The volume per atom, formation energy and density given here for 13 crystals that contain tantalum were obtained by calculation, using SevenNet-l3i5 as implemented in SevenNet 0.13.0.

| crystal | volume per atom (Å³) | formation energy (eV/atom) | density (g/cm³) |
|---|---|---|---|
| TaNbN2 (Pmma) | 10.87 | −1.09 | 11.525 |
| TaMoN2 (P-3m1) | 10.92 | −0.54 | 11.597 |
| LuTaO4 (Pnc2) | 12.68 | −3.26 | 9.164 |
| Ta2PbBi2O9 (I4/mmm) | 13.98 | −2.06 | 9.599 |
| TaNbO5 (P2_1/m) | 14.24 | −2.68 | 5.894 |
| TiTaAlC (P-3m1) | 14.25 | −0.68 | 7.801 |
| Ba2ScTaO6 (Fm-3m) | 14.39 | −3.19 | 6.883 |
| Ta2Al3Co (R-3m) | 14.70 | −0.44 | 9.444 |
| TaGe2 (P6_222) | 16.43 | −0.23 | 10.989 |
| TiTa2W (Heusler) | 17.28 | −0.05 | 14.261 |
| TaAg3 (Cu3Au type) | 17.87 | 0.54 | 11.723 |
| TiTaSnC (P3m1) | 18.45 | 0.48 | 8.088 |
| TaS4 (P4/mcc) | 19.27 | −0.51 | 5.329 |

There is a tendency, with some exceptions, for the volume per atom to be larger in crystals where the formation energy is higher. Not every pair follows the trend. TaMoN2, whose formation energy is higher than that of Ba2ScTaO6 (−0.54 eV/atom versus −3.19 eV/atom), has a volume per atom of 10.92 Å³, which is smaller than the 14.39 Å³ found for Ba2ScTaO6.